### Longitudinal speed of sound, shear modulus and lattice parameter a of crystals with the Heusler structure

The 12 crystals with the Heusler structure in the table come with their longitudinal speed of sound, shear modulus and lattice parameter a. These are MACE-MPA-0 results from MACE 0.3.16.

| crystal | longitudinal speed of sound (km/s) | shear modulus (GPa) | a (Å) |
|---|---|---|---|
| CsNa2Sb | 2.5 | 5.12 | 8.0806 |
| TmInAg2 | 3.4 | 27.45 | 6.9487 |
| PrMgCd2 | 3.5 | 23.18 | 7.3701 |
| Sc2AgAu | 3.9 | 36.47 | 6.8465 |
| TiTaMo2 | 4.7 | 44.02 | 6.4171 |
| MnInCo2 | 5.1 | 65.67 | 6.0226 |
| ZrCo2Sn | 5.2 | 63.12 | 6.2631 |
| HfRu2Sn | 5.4 | 106.97 | 6.4070 |
| AlOs2Mo | 5.7 | 89.57 | 6.1035 |
| ZrGaCo2 | 5.8 | 75.53 | 6.0530 |
| VMn2Al | 6.8 | 86.57 | 5.7957 |
| AlFeCo2 | 7.0 | 99.89 | 5.7201 |

Where the lattice parameter a is larger, the longitudinal speed of sound is usually lower. HfRu2Sn breaks the pattern when set beside MnInCo2. Its lattice parameter a is larger (6.4070 Å against 6.0226 Å). Its longitudinal speed of sound, however, is higher (5.4 km/s against 5.1 km/s).

The longitudinal speed of sound ranges from 2.5 km/s for CsNa2Sb to 7.0 km/s for AlFeCo2. Among the entries, 3 contain aluminium. Their longitudinal speed of sound averages 6.5 km/s, while the other crystals average 4.4 km/s.